## Crystals that contain zirconium, density of states near the Fermi level, density and volume per atom

The table holds the density of states near the Fermi level, density and volume per atom of 14 crystals that contain zirconium. All values are my own calculations with PBE, run in Quantum ESPRESSO.

```
crystal     structure  DOS within 0.2 eV of the Fermi level (states/eV per atom)  density (g/cm³)  volume per atom (Å³)
Zr4CoCu          I422                                                      1.171            7.242                 18.63
Zr2InC       P6_3/mmc                                                      0.288            6.953                 18.47
Zr2AlC       P6_3/mmc                                                      0.330            5.277                 17.42
ZrP2           P6/mmm                                                      0.638            5.149                 16.47
ZrTa2Si6         C222                                                      0.215            7.527                 15.24
Zr3CN             R3c                                                      0.780            6.637                 15.00
Sr2ZrRuO6        I4/m                                                      0.272            5.805                 13.26
Zr4C3N           R-3m                                                      0.165            6.708                 12.84
Zr4HfCN4          R3m                                                      0.316            8.292                 12.24
ZrHfN2          P-6m2                                                      0.268           10.358                 11.93
ZrHf2Nb2N5       Imm2                                                      0.402           10.230                 11.43
Zr2Nb3N5         R-3m                                                      0.442            7.822                 11.28
ZrRuN2          P-3m1                                                      0.703            8.184                 11.18
ZrWMo2N4        P-3m1                                                      0.387           10.234                 10.61
```

The largest volume per atom here belongs to Zr4CoCu, at 18.63 Å³. At the other end is ZrWMo2N4, with 10.61 Å³. There is a tendency for the volume per atom to be smaller in crystals whose density is higher, but it does not hold for every pair. Compare Zr4CoCu with Sr2ZrRuO6: the first has the higher density (7.242 g/cm³ against 5.805 g/cm³) and still the larger volume per atom (18.63 Å³ against 13.26 Å³). Its larger volume per atom would make Zr4CoCu less dense than Sr2ZrRuO6, but the heavier atoms of Zr4CoCu, with a mean mass of 81 u against 46 u, reverse this.